In what follows, 17 films that contain oxygen are compared by their mean nearest-neighbour distance and surface energy, all calculated with CHGNet 0.3.0 in the chgnet package.

\begin{tabular}{lrrrr}
\hline
crystal & crystal structure & film & mean nearest-neighbour distance (Å) & surface energy (J/m²) \\
\hline
TaVO5(010) & P2\_1/m & 7.4 Å & 1.792 & 0.4 \\
HfTiO4(100) & C2 & 7.3 Å & 1.896 & 0.8 \\
HfAl2PbO6(11-20) & P-3m1 & 5.2 Å & 1.907 & 0.5 \\
YCrO3(001) & Pnma & 10.4 Å & 2.047 & 1.1 \\
Sr2PdO3(010) & Immm & 7.9 Å & 2.194 & 0.6 \\
MgTa2O6(001) & P4\_2/mnm & 9.2 Å & 1.898 & 1.5 \\
CuO(101) & P4\_2/mmc & 10.1 Å & 1.897 & 0.5 \\
LaYO3(11-20) & P3m1 & 7.6 Å & 2.223 & 0.8 \\
VO2(001) & rutile & 7.1 Å & 1.834 & 0.9 \\
BaLaGaO4(100) & I4mm & 6.0 Å & 2.087 & 0.8 \\
ZrO2(100) & P4\_2/nmc & 3.6 Å & 2.016 & 0.7 \\
GaCuO2(11-20) & R-3m & 5.9 Å & 1.875 & 0.6 \\
RuWO5(010) & Amm2 & 5.9 Å & 1.901 & 0.5 \\
Al2CO(11-20) & P-6m2 & 3.4 Å & 1.925 & 1.0 \\
ZrHfO4(010) & P2\_1/m & 7.1 Å & 2.034 & 0.7 \\
Si2N2O(110) & Cmc2\_1 & 18.8 Å & 1.673 & 1.6 \\
CsO(010) & Immm & 12.7 Å & 2.191 & 0.0 \\
\hline
\end{tabular}

No clear connection between the surface energy and the mean nearest-neighbour distance appears in these data. The mean nearest-neighbour distance ranges from 1.673 Å for Si2N2O(110) to 2.223 Å for LaYO3(11-20).